# Computed gap between filled and empty levels, maximum atomic spin moment, outward shift of the neighbours and maximum shift of a host atom, point defects in crystals that contain gallium

The table lists gap between filled and empty levels, maximum atomic spin moment, outward shift of the neighbours and maximum shift of a host atom for 10 point defects in crystals that contain gallium, calculated with r2SCAN in the unnamed plane-wave code.

```
crystal     crystal structure                                                                 defect  gap between filled and empty levels (eV)  max. spin moment of an atom (μB)  mean outward shift of neighbours (Å)  max. shift of a host atom (Å)
GaInN2                  P-4m2  In vacancy, −0.5% biaxial strain in the (001) plane, cell of 31 atoms                                       0.2                             0.521                                 0.118                            0.1
Al4GaInN6                  Cm                             Al vacancy (site 3 of 4), cell of 23 atoms                                       0.3                             0.564                                 0.199                            0.2
AlGaO3                    R-3                                           Ga vacancy, cell of 39 atoms                                       0.3                             0.585                                 0.138                            0.2
GaCuW2O8                   P2                              W vacancy (6-fold site), cell of 23 atoms                                       0.3                             0.866                                 0.190                            0.4
AlGa2N3                P6_3mc                                           Al vacancy, cell of 47 atoms                                       0.5                             0.598                                 0.236                            0.3
Al5GaN6                    Cm                              N vacancy (site 3 of 6), cell of 35 atoms                                       0.2                             0.046                                −0.016                            0.1
Sc3Al2GaN6                 R3                              N vacancy (site 2 of 4), cell of 23 atoms                                       0.5                             0.076                                −0.056                            0.1
YAlGa4N6                   Cm                             Ga vacancy (site 2 of 2), cell of 35 atoms                                       0.8                             0.575                                 0.099                            0.2
ScAl2GaN4                  Pm              N vacancy (next to 1 Al, 2 Ga and 1 Sc), cell of 31 atoms                                       0.4                             0.087                                −0.066                            0.1
Ga3AlN4                  P3m1                                           Al vacancy, cell of 31 atoms                                       0.6                             0.601                                 0.236                            0.3
```

As a rule, though not without exceptions, a crystal with a larger outward shift of the neighbours also has a larger maximum shift of a host atom. The Al vacancy in AlGa2N3 and the W vacancy in GaCuW2O8 run against this: the Al vacancy in AlGa2N3 has the larger outward shift of the neighbours (0.236 Å against 0.190 Å), yet its maximum shift of a host atom is smaller, 0.3 Å against 0.4 Å.